Calculated density of states near the Fermi level and work function of films that contain germanium

The values in this table come from r2SCAN calculations in GPAW and cover the density of states near the Fermi level and work function of 12 films that contain germanium.

| crystal | crystal structure | film | DOS within 0.2 eV of the Fermi level (states/eV per atom) | work function (eV) |
|---|---|---|---|---|
| Ti2Ni2SiGe(010) | P2_1/m | 5.5 Å | 1.02 | 4.603 |
| TiSiGe(010) | Fdd2 | 6.5 Å | 0.94 | 3.974 |
| Ti2SiGe(100) | C2/m | 8.7 Å | 0.63 | 3.720 |
| ScAgGe(10-10) | P-62m | 7.9 Å | 0.51 | 3.729 |
| IrGe(010) | Pnma | 7.1 Å | 0.47 | 4.754 |
| HfNiGe2(100) | Pmn2_1 | 5.8 Å | 0.47 | 4.243 |
| NbGe2(11-20) | P6_222 | 8.2 Å | 0.45 | 4.253 |
| CoNiGe2(010) | Pmc2_1 | 11.7 Å | 0.34 | 4.414 |
| HfGe2(001) | Cmcm | 9.4 Å | 0.32 | 4.330 |
| PtGe(001) | Pnma | 12.1 Å | 0.31 | 4.702 |
| CaSiGe(11-20) | R3m | 11.7 Å | 0.23 | 3.088 |
| GeSn(001) | Pmma | 18.5 Å, H-capped | 0.04 | 4.547 |

Across these crystals, knowing the density of states near the Fermi level tells little about the work function. CaSiGe(11-20) marks the lower end of the work function values with 3.088 eV, and IrGe(010) the upper end with 4.754 eV. Among the 4 crystals that contain silicon, the mean work function is 3.846 eV, against 4.372 eV for all other entries.